I computed Young's modulus, volume per atom and elastic constant C44 for 7 crystals that contain actinium with PET-OMat-S, using UPET. The results are in the table.

| crystal | Young's modulus (GPa) | volume per atom (Å³) | C44 (GPa) |
|---|---|---|---|
| Ac4CdHgGe2 (R-3m) | 37 | 31.50 | 12 |
| Ac4MgHgGe2 (R-3m) | 36 | 31.64 | 13 |
| Ac4CuHgGe2 (R-3m) | 44 | 29.93 | 17 |
| Ac2ZnPb (Heusler) | 33 | 33.47 | 17 |
| Ac2ZnHg (Heusler) | 40 | 31.72 | 22 |
| Ac2ZnSn (Heusler) | 43 | 32.34 | 23 |
| Ac2ZnGe (Heusler) | 55 | 29.54 | 24 |

The Young's modulus is highest for Ac2ZnGe, with 55 GPa, and lowest for Ac2ZnPb, with 33 GPa. Crystals with a higher Young's modulus mostly have a smaller volume per atom. Compare Ac2ZnSn and Ac4CdHgGe2. The Young's modulus of Ac2ZnSn is higher (43 GPa against 37 GPa), but its volume per atom, 32.34 Å³, is larger than that of Ac4CdHgGe2, 31.50 Å³. In the series Ac2ZnGe 55 GPa, Ac2ZnSn 43 GPa, Ac2ZnPb 33 GPa, one element steps down its group, and the Young's modulus falls at each step.